**Calculated elastic constant C11, elastic constant C44 and formation energy of crystals that contain aluminium**

For 14 crystals that contain aluminium, the elastic constant C11, elastic constant C44 and formation energy listed here come from calculations with MACE-MPA-0, carried out in MACE 0.3.16.

| crystal | C11 (GPa) | C44 (GPa) | formation energy (eV/atom) |
|---|---|---|---|
| Ti4AlN5 (R-3m) | 413.72 | 157.86 | −1.633 |
| Nb4AlN5 (R-3m) | 402.74 | 148.11 | −0.956 |
| Sc3AlN4 (R-3m) | 426.38 | 138.70 | −1.742 |
| NbAl5Co4 (P4/mmm) | 293.98 | 137.43 | −0.554 |
| Al2CoNi3 (P4mm) | 208.39 | 124.35 | −0.382 |
| AlCu2Mo (P4/mmm) | 259.62 | 112.78 | −0.008 |
| AlB4PN4 (R3m) | 399.21 | 112.42 | −0.685 |
| Al2CoMo (P4/mmm) | 254.60 | 102.01 | −0.340 |
| Ti6AlGaC2 (P4/mmm) | 285.67 | 84.14 | −0.636 |
| Al2Ni7Ge2 (P-6m2) | 258.69 | 46.51 | −0.363 |
| AlGaAu (half-Heusler) | 110.04 | 35.35 | −0.323 |
| ScAl2InSe6 (R3) | 95.69 | 22.29 | −0.886 |
| AlIn2AuSb4 (P-4m2) | 71.59 | 18.12 | −0.065 |
| Al2RuB6 (R-3m) | 434.87 | 17.89 | 0.015 |

Of all the crystals listed, Ti4AlN5 has the highest elastic constant C44, namely 157.86 GPa, and Al2RuB6 the lowest, namely 17.89 GPa. Broadly speaking, a higher elastic constant C44 goes hand in hand with a lower formation energy in this table.

The trend does not always hold. AlCu2Mo has a higher elastic constant C44 than ScAl2InSe6 (112.78 GPa against 22.29 GPa), yet its formation energy is higher: −0.008 eV/atom compared with −0.886 eV/atom. Averaged over the 4 crystals that contain nitrogen, the elastic constant C44 comes to 139.27 GPa. The remaining crystals average 70.09 GPa. A near tie in elastic constant C44 (138.70 GPa for Sc3AlN4, 137.43 GPa for NbAl5Co4) does not carry over to the formation energy, which is −1.742 eV/atom for Sc3AlN4 and −0.554 eV/atom for NbAl5Co4.